# Densities of states near the Fermi level calculated for crystals of four elements

The following table gives densities of states near the Fermi level for 15 crystals of four elements. The values were obtained with LDA, as implemented in SIESTA. The structures used here had been relaxed with r2SCAN in a previous step. The mean atomic mass is not a calculated result but follows directly from the formula.

| crystal | structure | DOS within 0.2 eV of the Fermi level (states/eV per atom) | mean atomic mass (u) |
|---|---|---|---|
| SrHfFe2O6 | R32 | 0.61 | 47.4 |
| Ti3Al2Ni2Cu3 | Amm2 | 1.04 | 50.6 |
| Sr2CoWO6 | I4/m | 0.49 | 51.4 |
| Ti2NbMoN2 | Imm2 | 0.87 | 52.1 |
| TaCr2CN2 | P3m1 | 0.36 | 54.2 |
| Ti3NbSi2Ge2 | Pmmm | 0.62 | 54.7 |
| VWCN | P3m1 | 0.55 | 65.2 |
| ZrTiW2Si4 | Pmm2 | 0.45 | 77.4 |
| Co2Pt2Si3Ge | Pm | 0.25 | 83.1 |
| Ta2NbWSi4 | Pmm2 | 0.48 | 93.9 |
| MnCoIrGe | F-43m | 0.31 | 94.7 |
| Al2Ni2Cu3Pt3 | Pm | 0.79 | 94.7 |
| CdSnTeS | R3m | 0.09 | 97.7 |
| SrPd2SbAs | I4mm | 0.39 | 99.4 |
| PtIrSiGe | Pmn2_1 | 0.15 | 122.0 |

In this set, CdSnTeS has the lowest density of states near the Fermi level, 0.09 states/eV per atom, and Ti3Al2Ni2Cu3 the highest, 1.04 states/eV per atom. The density of states near the Fermi level and the mean atomic mass tend to run in opposite directions: a higher density of states near the Fermi level usually comes with a lower mean atomic mass.

The tendency fails for Al2Ni2Cu3Pt3 and TaCr2CN2. Although Al2Ni2Cu3Pt3 has the higher density of states near the Fermi level, 0.79 states/eV per atom against 0.36 states/eV per atom, its mean atomic mass of 94.7 u is higher than the 54.2 u of TaCr2CN2. The mean density of states near the Fermi level is 0.74 states/eV per atom for the 4 crystals that contain titanium and 0.41 states/eV per atom for all others.